Calculations with HSE06 in the unnamed plane-wave code supply the minimum direct gap, surface energy, mean nearest-neighbour distance and electron affinity of 13 films that contain aluminium, and the table collects the results.

```
crystal            crystal structure    film  minimum direct gap (eV)  surface energy (J/m²)  mean nearest-neighbour distance (Å)  electron affinity (eV)
AlAgHg2S4(100)                 I-42m  11.5 Å                    2.302                  0.341                               2.3297                     4.8
SrAlGaSe4(101)                P4/nbm  12.0 Å                    2.878                  0.563                               2.4651                     3.5
ZnAl4As4Se(11-20)                R3m   4.0 Å                    2.733                  0.578                               2.3782                     3.4
SrAlGaS4(101)                 P4/nbm   9.2 Å                    3.576                  0.681                               2.3106                     3.1
Al2CuAgTe4(100)                I-42m  15.2 Å                    1.334                  0.735                               2.5910                     4.3
AlSiP3(001)                     Pnma   9.1 Å                    1.154                  0.736                               2.2358                     4.8
GaAlAs2(110)                   I-42d  14.0 Å                    2.015                  0.755                               2.4442                     4.1
Mg2AlAgS4(100)                 I-42m   8.5 Å                    2.618                  0.871                               2.2945                     4.4
Sr3Al2O6(101)                 I4/mmm   3.7 Å                    4.231                  0.919                               1.9874                     1.8
AlCuO2(10-10)               P6_3/mmc  12.3 Å                    3.618                  0.960                               1.8559                     2.6
AlCu2BS4(100)                    I-4  10.1 Å                    1.936                  1.098                               2.0326                     4.5
AlWO4(110)                      C2/m  14.5 Å                    2.004                  1.501                               1.8675                     4.1
ZnAlNO(100)                   Pca2_1   8.2 Å                    3.172                  1.603                               1.8119                     3.1
```

Averaged over the 3 crystals that contain strontium, the electron affinity comes to 2.8 eV. The remaining crystals give a mean of 4.0 eV. If we order the crystals by minimum direct gap, we see that those with a larger minimum direct gap mostly have a smaller electron affinity, though not in every case. Compare AlAgHg2S4(100) with Al2CuAgTe4(100): AlAgHg2S4(100) has the larger minimum direct gap, 2.302 eV against 1.334 eV, while its electron affinity of 4.8 eV is larger than the 4.3 eV of Al2CuAgTe4(100).